### Computed values for crystals of space group Pm-3m: volume per atom, transverse speed of sound and bulk modulus

Calculations with MACE-MPA-0, performed in MACE 0.3.16, provide the volume per atom, transverse speed of sound and bulk modulus of 13 crystals of space group Pm-3m, which are shown in the table.

| crystal | volume per atom (Å³) | transverse speed of sound (km/s) | bulk modulus (GPa) |
|---|---|---|---|
| Na4ClF3 | 16.5 | 2.847 | 35 |
| Ba4Se3O | 34.1 | 2.259 | 42 |
| Ca3CO | 19.3 | 3.657 | 45 |
| CdPb3S4 | 25.8 | 1.874 | 51 |
| Y4BiSb3 | 30.5 | 2.324 | 57 |
| Yb4S3O | 20.4 | 2.043 | 64 |
| Ca3PN | 21.3 | 4.316 | 69 |
| ZrIn3N4 | 13.1 | 2.994 | 158 |
| MgNi3C | 11.1 | 3.290 | 167 |
| Hf3VN4 | 11.1 | 3.323 | 268 |
| Ti3NbC4 | 10.5 | 5.994 | 284 |
| Hf4CN3 | 11.7 | 3.594 | 303 |
| HfTa3C4 | 11.5 | 4.055 | 354 |

Crystals with a larger volume per atom tend to have a lower bulk modulus, although the relation is not strict. A case that does not fit is that of Y4BiSb3 and Na4ClF3. The volume per atom is 30.5 Å³ for Y4BiSb3 and 16.5 Å³ for Na4ClF3, and the bulk modulus is 57 GPa and 35 GPa, so the crystal with the larger volume per atom here has the higher bulk modulus. The same kind of departure appears when Hf4CN3 is compared with MgNi3C. At 11.7 Å³, the volume per atom of Hf4CN3 is larger than that of MgNi3C, which is 11.1 Å³, but the bulk modulus of Hf4CN3, at 303 GPa, is higher than the value of 167 GPa for MgNi3C. The largest volume per atom in the table belongs to Ba4Se3O (34.1 Å³), while Ti3NbC4 has the smallest (10.5 Å³). The mean volume per atom is 11.4 Å³ among the 3 crystals that contain hafnium and 20.3 Å³ among those that do not.